**Lattice parameter a and Fermi velocity across crystals with the half-Heusler structure**

The table below lists the lattice parameter a and Fermi velocity of 8 crystals with the half-Heusler structure, all calculated with HSE06 in the unnamed plane-wave code.

```
crystal  a (Å)  mean Fermi velocity (×10⁵ m/s)
InCuSn    6.39                            13.2
InAuSn    6.65                            12.5
LiInSn    6.49                            12.5
InNiSn    6.16                            12.3
PtRhSi    5.60                            11.0
PtSiGe    5.88                            11.0
CoPtSi    5.44                             9.4
PdPtSi    5.67                             7.5
```

In this set, InAuSn has the largest lattice parameter a, 6.65 Å, and CoPtSi the smallest, 5.44 Å. As a rough rule, crystals with a higher Fermi velocity here also tend to have a larger lattice parameter a, though not in every case. Compare InCuSn with InAuSn. Although InCuSn has the higher Fermi velocity, 13.2 ×10⁵ m/s against 12.5 ×10⁵ m/s, its lattice parameter a of 6.39 Å is smaller than that of InAuSn, 6.65 Å.